The table lists Fermi velocity, maximum zone-centre phonon frequency without LO shift and mean nearest-neighbour distance for 14 crystals that contain titanium. All values were calculated with PBEsol in GPAW 26.7.0.

| crystal | structure | mean Fermi velocity (×10⁵ m/s) | max. phonon at Γ, no LO shift (cm⁻¹) | mean nearest-neighbour distance (Å) |
|---|---|---|---|---|
| TiAu | CsCl type | 2.7 | 140.1 | 2.80 |
| TiCuPt | half-Heusler | 2.8 | 239.1 | 2.49 |
| TiCrSi2 | Imm2 | 3.3 | 473.1 | 2.47 |
| TiTaRu2 | Heusler | 3.6 | 221.2 | 2.68 |
| TiBi | rock salt | 3.0 | 217.2 | 2.84 |
| TiAs | rock salt | 4.5 | 278.9 | 2.56 |
| TiWC | P3m1 | 2.2 | 690.3 | 2.10 |
| TiTaW2 | P4/mmm | 4.9 | 269.0 | 2.75 |
| TiAlCu | I4mm | 3.0 | 306.2 | 2.59 |
| TiW | CsCl type | 4.6 | 246.4 | 2.72 |
| TiVSi | half-Heusler | 3.2 | 323.7 | 2.57 |
| TiAlCuPt | F-43m | 2.7 | 287.4 | 2.64 |
| Ti3Cu | Cu3Au type | 1.6 | 275.2 | 2.77 |
| TiIn | P4/mmm | 3.7 | 243.1 | 2.96 |

The maximum zone-centre phonon frequency without LO shift is highest for TiWC (690.3 cm⁻¹) and lowest for TiAu (140.1 cm⁻¹). Where the maximum zone-centre phonon frequency without LO shift is higher, the mean nearest-neighbour distance is mostly smaller. TiAlCuPt does not follow this. Its maximum zone-centre phonon frequency without LO shift is higher than that of TiCuPt, 287.4 cm⁻¹ against 239.1 cm⁻¹. Yet its mean nearest-neighbour distance is larger: 2.64 Å against 2.49 Å. 3 crystals contain tungsten. Their mean maximum zone-centre phonon frequency without LO shift is 401.9 cm⁻¹. For the others it is 273.2 cm⁻¹.